### Crystals that contain calcium: band gap and volume per atom

VASP 6.6.1 calculations at the r2SCAN level gave the band gap and volume per atom of the 8 crystals that contain calcium listed here.

<table>
<tr><th>crystal</th><th>structure</th><th>band gap (eV)</th><th>volume per atom (Å³)</th></tr>
<tr><td>BaCaO2</td><td>P-6m2</td><td>3.122</td><td>17.066</td></tr>
<tr><td>Ca2SeS</td><td>R-3m</td><td>2.564</td><td>24.689</td></tr>
<tr><td>CaTe</td><td>rock salt</td><td>1.964</td><td>32.609</td></tr>
<tr><td>CaCo2O4</td><td>Pnma</td><td>1.217</td><td>9.351</td></tr>
<tr><td>CaAg2SiO4</td><td>I-42m</td><td>0.375</td><td>13.473</td></tr>
<tr><td>CaZrNi2Sb2</td><td>R3m</td><td>0.245</td><td>20.351</td></tr>
<tr><td>Ca2Ni6P5</td><td>I4/mmm</td><td>0.000</td><td>13.493</td></tr>
<tr><td>CaAg</td><td>Cmcm</td><td>0.000</td><td>26.863</td></tr>
</table>

Across these entries, band gap and volume per atom vary without a clear connection.